For 10 films that contain antimony, the density of states near the Fermi level and work function were calculated with PBE using Quantum ESPRESSO, and the table gives the results.

```
crystal            crystal structure                     film  DOS within 0.2 eV of the Fermi level (states/eV per atom)  work function (eV)
CuAuSnSb(10-10)                    –   8 Å, Sb at the surface                                                      0.391                4.86
CrSb(10-10)                NiAs type                    7.0 Å                                                      0.428                4.82
Ga3Sb2N(110)                       –   13 Å, N at the surface                                                      0.369                4.74
NiSb(10-10)                NiAs type                   13.7 Å                                                      0.643                4.53
Cu2Sb(001)                    P4/nmm                   12.3 Å                                                      0.399                4.52
PdSb2(001)                      Pa-3                   13.1 Å                                                      0.343                4.47
Pd2BiSb(11-20)                 P-6m2                   10.5 Å                                                      0.524                4.43
Ga2SbP(11-20)                   R-3m                    7.4 Å                                                      0.402                4.25
YPd2Sb2(100)                  P4/nmm                    6.7 Å                                                      0.399                3.90
Sc4In2SbN5(10-10)                  –  11 Å, Sb at the surface                                                      0.294                3.84
```

CuAuSnSb(10-10) has the largest work function, 4.86 eV, while Sc4In2SbN5(10-10) has the smallest, 3.84 eV. The density of states near the Fermi level and the work function vary here without an evident connection.